The table lists the band gap and effective hole mass of 6 crystals of space group P4/mmm, calculated with r2SCAN in VASP 6.6.1. Unlike the other columns, the mean atomic mass needs no calculation beyond the formula.

| crystal | mean atomic mass (u) | band gap (eV) | hole mass (mₑ) |
|---|---|---|---|
| Cs2CaV4O12 | 37 | 2.8 | 2.763 |
| NaYSn2O6 | 45 | 2.5 | 1.621 |
| InSb2BrO4 | 63 | 1.3 | 0.759 |
| CaTiAl2O6 | 24 | 0.6 | 0.644 |
| Rb2SnPbF6 | 61 | 2.3 | 0.304 |
| CsGeIBr2 | 98 | 0.6 | 0.059 |

The tendency is clear but not strict: a larger band gap usually means a larger effective hole mass. The tendency fails for Rb2SnPbF6 and InSb2BrO4. Although Rb2SnPbF6 has the larger band gap (2.3 eV against 1.3 eV), its effective hole mass is smaller (0.304 mₑ against 0.759 mₑ).